Crystals that contain oxygen: calculated effective electron mass and minimum direct gap

The table lists the effective electron mass and minimum direct gap of 7 crystals that contain oxygen, which we calculate with PBEsol in SIESTA. These calculations start from structures that we relax beforehand with r2SCAN. We take the mean atomic mass from the formula, not from the calculations.

| crystal | electron mass (mₑ) | mean atomic mass (u) | minimum direct gap (eV) |
|---|---|---|---|
| ZrSiGeO6 (P2) | 0.798 | 32.0 | 4.716 |
| Y2HfO5 (Cmcm) | 0.516 | 54.5 | 4.394 |
| La2SiGeO7 (Cm) | 0.529 | 44.6 | 4.295 |
| LaAlO3 (cubic perovskite) | 0.518 | 42.8 | 3.528 |
| NaCaBO3 (C2/c) | 0.524 | 20.3 | 3.223 |
| Ga2O3 (Pna2_1) | 0.231 | 37.5 | 2.335 |
| ZrTiPb2O6 (P4/mmm) | 0.270 | 64.9 | 2.181 |

As a tendency, the table pairs a larger effective electron mass with a larger minimum direct gap. NaCaBO3 and Y2HfO5 go against this tendency: NaCaBO3 has the larger effective electron mass (0.524 mₑ against 0.516 mₑ), yet its minimum direct gap is smaller, 3.223 eV against 4.394 eV.

Of all entries, ZrSiGeO6 shows the largest effective electron mass (0.798 mₑ) and Ga2O3 the smallest effective electron mass (0.231 mₑ). The effective electron mass of La2SiGeO7 is 0.529 mₑ and that of NaCaBO3 is 0.524 mₑ, almost the same, yet the minimum direct gap differs clearly, 4.295 eV against 3.223 eV.